## Results for titanium vacancies: maximum shift of a host atom and defect formation energy

Below are 11 titanium vacancies with their maximum shift of a host atom and defect formation energy. All values were calculated with PBE in Quantum ESPRESSO.

```
crystal     crystal structure                                              defect  max. shift of a host atom (Å)  defect formation energy (eV)
ZrTiO4                  I-4m2                        Ti vacancy, cell of 29 atoms                           0.84                          14.9
BaCaTi2O6                P4mm          Ti vacancy (5-fold site), cell of 29 atoms                           0.67                          13.7
ZrTi2Pb3O9               Pmm2                        Ti vacancy, cell of 29 atoms                           1.12                          12.4
TiIrO4                   Pmmm          Ti vacancy (site 1 of 2), cell of 23 atoms                           0.25                          10.8
Hf2Ti3C2N3                R3m          Ti vacancy (site 3 of 3), cell of 39 atoms                           0.12                           6.2
Hf2Ti2CN3                Pmm2  Ti vacancy (next to 2 C and 4 N), cell of 31 atoms                           0.10                           4.3
HfTiN                  Pmn2_1                        Ti vacancy, cell of 23 atoms                           0.14                           3.6
Ti                        hcp                        Ti vacancy, cell of 35 atoms                           0.04                           2.1
TiNbRu2               Heusler                        Ti vacancy, cell of 31 atoms                           0.07                           1.7
TiAl4Cu                 I-4m2                        Ti vacancy, cell of 23 atoms                           0.09                           1.6
Ti4Si3Ge                 Cmmm          Ti vacancy (site 2 of 5), cell of 31 atoms                           0.15                           1.4
```

Broadly, the larger the maximum shift of a host atom, the higher the defect formation energy, though the rule is not strict. Take the Ti vacancy in Ti4Si3Ge and the Ti vacancy in Hf2Ti2CN3, which do not fit: the maximum shift of a host atom of the Ti vacancy in Ti4Si3Ge is larger (0.15 Å, against 0.10 Å for the Ti vacancy in Hf2Ti2CN3), whilst its defect formation energy is lower (1.4 eV, against 4.3 eV). There's a further case with the Ti vacancy in TiAl4Cu and the Ti vacancy in Ti. Of the two, the Ti vacancy in TiAl4Cu has the larger maximum shift of a host atom, 0.09 Å compared with 0.04 Å, but its defect formation energy of 1.6 eV is lower than the 2.1 eV of the Ti vacancy in Ti. The Ti vacancy in ZrTiO4 has the highest defect formation energy in the table, at 14.9 eV, and the Ti vacancy in Ti4Si3Ge the lowest, at 1.4 eV. The mean defect formation energy is 12.9 eV for the 4 crystals that contain oxygen and 3.0 eV for all the others.

All defects here are neutral, with energies given for exchange of atoms with the pure elements.